Band gaps of crystals of space group P3m1 that contain sulfur

The table lists the band gaps of 11 crystals of space group P3m1 that contain sulfur, calculated with LDA in CP2K 2026.2. We use crystal structures that r2SCAN relaxed beforehand. Unlike the other columns, the mean atomic mass comes from the formula alone, not from the calculations.

| crystal | mean atomic mass (u) | band gap (eV) |
|---|---|---|
| Zn3Hg3TeS5 | 90.48 | 0.00 |
| Mg3Se2S | 43.82 | 2.32 |
| MgCd7Se2S6 | 72.59 | 0.54 |
| Zn3Pb3TeS5 | 92.14 | 0.00 |
| AgGaS2 | 60.43 | 0.60 |
| MgCu7Se2S6 | 51.21 | 0.00 |
| Mg3CdTeS3 | 51.14 | 0.70 |
| Mg4TeSeS2 | 45.99 | 1.08 |
| Hg4TeSeS2 | 134.13 | 0.00 |
| MgCdS2 | 50.21 | 1.63 |
| MnZnS2 | 46.11 | 0.52 |

Crystals that contain magnesium, 6 in this table, reach a mean band gap of 1.04 eV, while the others average 0.22 eV. The band gap and the mean atomic mass tend to move in opposite directions: a larger band gap usually comes with a lower mean atomic mass. The tendency does not hold for MgCd7Se2S6 and MgCu7Se2S6. Although MgCd7Se2S6 has a larger band gap (0.54 eV against 0.00 eV), its mean atomic mass is higher than that of MgCu7Se2S6 (72.59 u against 51.21 u).